## Maximum zone-centre phonon frequency without LO shift, mean nearest-neighbour distance, minimum optical phonon frequency and minimum direct gap results for crystals of space group R-3m

All values in this table were calculated with PBEsol, using CP2K. It covers the maximum zone-centre phonon frequency without LO shift, mean nearest-neighbour distance, minimum optical phonon frequency and minimum direct gap of 10 crystals of space group R-3m.

<table>
<tr><th>crystal</th><th>max. phonon at Γ, no LO shift (cm⁻¹)</th><th>mean nearest-neighbour distance (Å)</th><th>min. optical phonon at Γ (cm⁻¹)</th><th>minimum direct gap (eV)</th></tr>
<tr><td>SrCN2</td><td>1999.7</td><td>1.5849</td><td>200.1</td><td>4.2</td></tr>
<tr><td>K2ZnC2O6</td><td>1383.7</td><td>1.6376</td><td>59.9</td><td>2.8</td></tr>
<tr><td>BaHgF4</td><td>325.0</td><td>2.4616</td><td>45.8</td><td>2.2</td></tr>
<tr><td>BaHgCl2F2</td><td>320.0</td><td>2.4243</td><td>-114.8</td><td>2.0</td></tr>
<tr><td>CaGeS2</td><td>258.6</td><td>2.7573</td><td>72.0</td><td>1.5</td></tr>
<tr><td>Y2ScInN4</td><td>578.3</td><td>2.3480</td><td>92.1</td><td>1.4</td></tr>
<tr><td>KCoO2</td><td>561.6</td><td>2.1095</td><td>146.6</td><td>1.0</td></tr>
<tr><td>SrP2C</td><td>1273.2</td><td>2.0080</td><td>97.0</td><td>0.7</td></tr>
<tr><td>InCuO2</td><td>654.6</td><td>1.9251</td><td>120.9</td><td>0.7</td></tr>
<tr><td>SrAs2C</td><td>1065.9</td><td>2.1239</td><td>68.5</td><td>0.6</td></tr>
</table>

The maximum zone-centre phonon frequency without LO shift ranged from 258.6 cm⁻¹ for CaGeS2 to 1999.7 cm⁻¹ for SrCN2. As a rule, where the maximum zone-centre phonon frequency without LO shift was higher, the mean nearest-neighbour distance was smaller. Against the tendency, BaHgF4 shows a higher maximum zone-centre phonon frequency without LO shift than BaHgCl2F2 (325.0 cm⁻¹ vs. 320.0 cm⁻¹), while its mean nearest-neighbour distance is larger (2.4616 Å vs. 2.4243 Å). The 4 crystals that contain carbon had a mean maximum zone-centre phonon frequency without LO shift of 1430.6 cm⁻¹, the others one of 449.7 cm⁻¹.

In the phonon table, imaginary frequencies were recorded as negative values. Any such value indicated that the structure was not stable in the form calculated.